In the following table, 14 films that contain magnesium are compared by their minimum direct gap and electron affinity, as calculated with PBEsol in VASP 6.6.1.

```
crystal           crystal structure                    film  minimum direct gap (eV)  electron affinity (eV)
Mg3Se2S(010)                 Cmc2_1                   7.2 Å                      2.9                     3.5
Mg2OsH6(111)                  Fm-3m                   3.8 Å                      3.8                     1.5
MgZn2S3(11-20)                  R3m                   5.8 Å                      2.9                     3.3
MgBeO2(11-20)                  P3m1                   4.5 Å                      3.3                     2.2
Mg4ZnO5(110)                   I4/m                  18.9 Å                      2.9                     2.3
Mg2P2O7(110)                   C2/m                   5.0 Å                      4.6                     2.7
MgSiO3(100)                       –  12 Å, O at the surface                      4.7                     3.2
CaMgC2N4(010)                  C2/m                   6.9 Å                      3.4                     1.7
MgAlGaO4(11-20)                 R3m                   4.7 Å                      2.8                     3.7
MgCdTe2(11-20)                  R3m                  11.4 Å                      1.8                     3.8
Mg3Te2S(11-20)                P-3m1                   4.0 Å                      1.7                     3.4
Mg3ZnS4(11-20)                P-6m2                   6.3 Å                      2.3                     3.4
La2MgTiO6(11-20)                R-3                   8.4 Å                      3.2                     2.8
MgSiP2(010)                  Pna2_1                  12.1 Å                      1.7                     4.0
```

Taken as a group, the 6 crystals that contain oxygen average 3.6 eV in minimum direct gap. The others average 2.6 eV. In most cases, a crystal with a larger electron affinity than another has the smaller minimum direct gap of the two.

Against this tendency, the minimum direct gap of MgSiO3(100) is larger than that of MgBeO2(11-20), 4.7 eV as opposed to 3.3 eV, even though MgSiO3(100) has the larger electron affinity of the two (3.2 eV as opposed to 2.2 eV). In the case of MgAlGaO4(11-20) and Mg3Te2S(11-20), too, the expected relation does not hold. The electron affinity of MgAlGaO4(11-20) is larger (3.7 eV versus 3.4 eV for Mg3Te2S(11-20)), but the minimum direct gap of MgAlGaO4(11-20) is larger (2.8 eV versus 1.7 eV).